For 8 films with (11-20) faces, the ionisation energy, surface energy and electron affinity were calculated with PBEsol, using GPAW, and the results are collected in the following table.

| crystal | crystal structure | film | ionisation energy (eV) | surface energy (J/m²) | electron affinity (eV) |
|---|---|---|---|---|---|
| MgSe(11-20) | wurtzite | 8.4 Å | 6.359 | 0.5 | 3.516 |
| Cd2TeSe(11-20) | P3m1 | 8.9 Å | 5.592 | 0.2 | 4.080 |
| B2PN(11-20) | P3m1 | 4.3 Å | 5.385 | 0.7 | 5.311 |
| HgTe(11-20) | wurtzite | 6.9 Å | 5.172 | 0.2 | 3.994 |
| AlInTeC(11-20) | R3m | 7.7 Å | 4.916 | 0.8 | 3.953 |
| AlBAsN(11-20) | R3m | 4.9 Å | 4.881 | 1.3 | 4.576 |
| Mg2ZnS3(11-20) | P-3m1 | 5.4 Å | 4.603 | 1.0 | 4.381 |
| Y2Ni2BiSb(11-20) | R3m | 8.9 Å | 3.585 | 1.4 | 3.488 |

A mean surface energy of 0.4 J/m² is found for the 3 crystals that contain tellurium, as against 1.0 J/m² for the rest of the table. A higher surface energy is, for the most part, accompanied by a lower ionisation energy. MgSe(11-20) departs from this trend. Its surface energy is higher than that of HgTe(11-20) (0.5 J/m² against 0.2 J/m²), yet its ionisation energy is higher (6.359 eV against 5.172 eV).